We calculate the change in volume per atom and distance to the site's neighbours of 15 point defects in crystals that contain oxygen with MACE-MPA-0, using MACE, and collect the values in the table below.

```
crystal	crystal structure	defect	change in volume (%)	mean distance to neighbours (Å)
HfSiO4	P2_1	B-doped, cell of 24 atoms	-5.53	1.477
Ta3SbO10	Pm	Ti-doped, cell of 28 atoms	-1.19	1.915
SnO2	I4_1/amd	Pd-doped, cell of 30 atoms	-0.74	2.079
MgZn3O4	Pm	6.25% N	-0.04	1.935
Zn2Al3InO8	Cm	Cu-doped, cell of 28 atoms	0.01	1.993
Cu2O	Pn-3m	Mn-doped, cell of 48 atoms	0.27	1.944
LuAl3O6	R3	Hg-doped, cell of 40 atoms	0.52	2.343
Si3GeO8	Cmmm	B-doped, cell of 48 atoms	0.70	1.957
TiRuO4	P-42_1m	6.25% N	1.47	2.080
Si2N2O	Cmc2_1	W-doped, cell of 60 atoms	1.83	1.934
MgRh2O4	spinel	Sb-doped, cell of 28 atoms	3.72	2.207
MgZnSi2O6	R3	Sb-doped, cell of 40 atoms	3.88	2.011
SrTiO3	I4/mcm	16.7% N	4.43	2.074
NbO	Pm-3m	16.7% Sb	5.90	2.347
TiRuPb2O6	I4/m	16.7% F	11.06	2.474
```

The largest change in volume per atom belongs to TiRuPb2O6 with 16.7% F (11.06 %), the smallest to B-doped HfSiO4 (−5.53 %). Where the change in volume per atom is larger, the distance to the site's neighbours is mostly larger too.

Counter to this tendency, the distance to the site's neighbours of W-doped Si2N2O (1.934 Å) is smaller than that of Pd-doped SnO2 (2.079 Å), even though the change in volume per atom of W-doped Si2N2O is larger (1.83 % vs −0.74 %). A further exception is Sb-doped MgZnSi2O6. Compared with Hg-doped LuAl3O6, it shows a larger change in volume per atom (3.88 % versus 0.52 %) but a distance to the site's neighbours that is smaller (2.011 Å versus 2.343 Å).